Debye temperature, Poisson's ratio and longitudinal speed of sound in crystals of two elements

Calculations with PET-OMAD-S in UPET 0.3.1 gave the Debye temperature, Poisson's ratio and longitudinal speed of sound of 8 crystals of two elements. The table shows the results. Unlike the other columns, the mean atomic mass is not computed. It is fixed by the formula.

```
crystal            elastic Debye temperature (K)  mean atomic mass (u)  Poisson's ratio  longitudinal speed of sound (km/s)
NbP (NiAs type)                              526                 61.94            0.256                                6.93
TiFe (CsCl type)                             513                 51.86            0.294                                6.62
NbPt (R-3m)                                  281                143.99            0.356                                4.48
CuS (zinc blende)                            235                 47.80            0.424                                4.90
BaZn (CsCl type)                             178                101.36            0.228                                2.88
Ag3As (P6_3/mmc)                             150                 99.63            0.434                                3.43
BaHg (CsCl type)                             134                168.96            0.276                                2.36
SrLa (P4/mmm)                                124                113.27            0.318                                2.50
```

Knowing the Poisson's ratio of a crystal here says little about its mean atomic mass.